## On the density of states near the Fermi level and maximum shift of a host atom of point defects in crystals that contain boron

This section turns to 11 point defects in crystals that contain boron, whose density of states near the Fermi level and maximum shift of a host atom were computed with PBE as implemented in VASP 6.6.1 and are listed in the table that follows.

| crystal | crystal structure | defect | DOS within 0.4 eV of the Fermi level (states/eV per atom) | max. shift of a host atom (Å) |
|---|---|---|---|---|
| Be2B | antifluorite | N interstitial, cell of 49 atoms | 0.22 | 2.095 |
| ZrTaB2 | R-3m | Ta interstitial, cell of 29 atoms | 0.31 | 1.753 |
| TiB2 | P6/mmm | B vacancy, cell of 23 atoms | 0.27 | 0.028 |
| ZrWBC | R3m | W interstitial, cell of 29 atoms | 0.34 | 1.788 |
| ZrAlB4 | Pmmm | Zr vacancy, cell of 23 atoms | 0.18 | 0.058 |
| MgHgB4C4 | P2/m | C vacancy (site 1 of 2), cell of 39 atoms | 0.16 | 0.802 |
| NbWB4 | P-6m2 | B vacancy (site 5 of 6), cell of 47 atoms | 0.21 | 0.078 |
| AlFe2B2 | Cmmm | Al vacancy, cell of 24 atoms | 0.47 | 0.071 |
| GaInBAs3 | P3m1 | In-on-Ga antisite, cell of 24 atoms | 0.07 | 0.118 |
| InBSbAs | P3m1 | As-on-Sb antisite, cell of 36 atoms | 0.10 | 0.134 |
| NaPt3B | P6/mmm | Na vacancy (20-fold site), cell of 29 atoms | 0.31 | 0.361 |

In this table, the maximum shift of a host atom and the density of states near the Fermi level do not appear to be related in any clear way. For the 3 crystals that contain zirconium, the maximum shift of a host atom averages 1.200 Å, whereas for the remaining crystals it averages 0.461 Å.